We calculated the mean nearest-neighbour distance, elastic constant C44 and elastic constant C12 of 12 crystals of the Cu3Au type that contain gold with PET-OMAD-S, using UPET. The results are summarized in the table.

| crystal | mean nearest-neighbour distance (Å) | C44 (GPa) | C12 (GPa) |
|---|---|---|---|
| AuSn3 | 3.22 | 12.51 | 64 |
| Cd3Au | 3.00 | 4.52 | 69 |
| MgAu3 | 2.87 | 34.17 | 113 |
| CdAu3 | 2.91 | 21.26 | 121 |
| Ti3Au | 2.84 | 34.60 | 123 |
| Au3As | 2.91 | 9.65 | 127 |
| AgAu3 | 2.88 | 35.36 | 132 |
| AlAu3 | 2.85 | 8.68 | 137 |
| ZnAu3 | 2.84 | 28.07 | 139 |
| CuAu3 | 2.81 | 42.47 | 139 |
| Au3Pd | 2.84 | 46.56 | 158 |
| AuPd3 | 2.78 | 61.25 | 159 |

As a rule, the mean nearest-neighbour distance is smaller where the elastic constant C12 is higher, though the trend is not strict. Compare Au3As with MgAu3: the elastic constant C12 is 127 GPa for Au3As and 113 GPa for MgAu3, so Au3As has the higher elastic constant C12. Its mean nearest-neighbour distance, however, is larger, 2.91 Å against 2.87 Å. The same kind of exception appears for AgAu3 and Ti3Au. Of the two, AgAu3 has the higher elastic constant C12, 132 GPa against 123 GPa, but its mean nearest-neighbour distance is larger: 2.88 Å against 2.84 Å for Ti3Au. Of all entries, AuPd3 shows the smallest mean nearest-neighbour distance, 2.78 Å, while AuSn3 shows the largest, 3.22 Å.